**Crystals that contain nitrogen: effective electron mass and band gap**

Values of effective electron mass and band gap for 6 crystals that contain nitrogen are given below. They were computed with VASP 6.6.1 using vdW-DF-cx. Unlike the other columns, mean atomic mass does not come from the calculations but from the formula.

| crystal | electron mass (mₑ) | mean atomic mass (u) | band gap (eV) |
|---|---|---|---|
| KN3 (R-3m) | 1.07 | 20.3 | 4.32 |
| ZrNCl (R-3m) | 0.86 | 46.9 | 1.76 |
| Si2GeSn3N8 (Cm) | 0.24 | 42.6 | 1.08 |
| Hf5SiN8 (R-3m) | 0.34 | 73.8 | 1.03 |
| YGaN2 (P3m1) | 0.14 | 46.7 | 0.89 |
| InBN2 (P3m1) | 0.17 | 38.4 | 0.77 |

Among the crystals listed, effective electron mass is largest for KN3 and smallest for YGaN2, with 1.07 mₑ and 0.14 mₑ respectively. In most cases, the larger the band gap, the larger the effective electron mass. The tendency does not hold for Si2GeSn3N8 compared with Hf5SiN8. Although Si2GeSn3N8 has the larger band gap (1.08 eV, against 1.03 eV for Hf5SiN8), its effective electron mass of 0.24 mₑ is smaller than the 0.34 mₑ of Hf5SiN8.